Each of the 8 crystals of space group P-6m2 in the table was calculated with LDA in the unnamed plane-wave code, and the columns give the resulting lattice parameter a, elastic constant C44, elastic constant C11 and elastic constant C33.

```
crystal    a (Å)  C44 (GPa)  C11 (GPa)  C33 (GPa)
BN         2.489          6     924.60      29.33
B2PN       2.891         10     475.03      30.51
GaN        3.174         19     442.06      37.63
Al3Cd      2.894         28     109.10     107.31
Sc2CdSnO6  3.487         48     233.78     149.54
AlGaIn2O6  3.259        108     310.23     321.59
HfWN2      2.900        211     626.09     679.35
WMo2C3     2.879        298     701.73     953.79
```

Sorted by elastic constant C44, the crystals stand in exactly the same order as sorted by elastic constant C33. The highest elastic constant C44 in the table belongs to WMo2C3 (298 GPa), the lowest to BN (6 GPa).